Entries: 8 crystals of two elements. Columns: minimum direct gaps, as calculated with PBE+D2 in ABINIT. Geometries come from an earlier relaxation with PBE. Mean atomic mass comes from the formula alone, not from the calculations.

```
crystal  structure  mean atomic mass (u)  minimum direct gap (eV)
SiO2        P3_221                  20.0                    6.001
SiO2        P6_222                  20.0                    5.764
SiO2          C2/c                  20.0                    5.621
SiO2        rutile                  20.0                    5.076
LiI       wurtzite                  66.9                    4.365
Al2S3         R-3c                  30.0                    2.732
Si7Ge         Pmm2                  33.7                    0.703
Si7Sn         Pmm2                  39.4                    0.416
```

In most cases a larger minimum direct gap comes with a lower mean atomic mass. LiI and Si7Ge run against this: LiI has the larger minimum direct gap (4.365 eV against 0.703 eV), yet its mean atomic mass is higher, 66.9 u against 33.7 u. Of the entries, 4 contain oxygen. Their minimum direct gap averages 5.615 eV, that of the others 2.054 eV.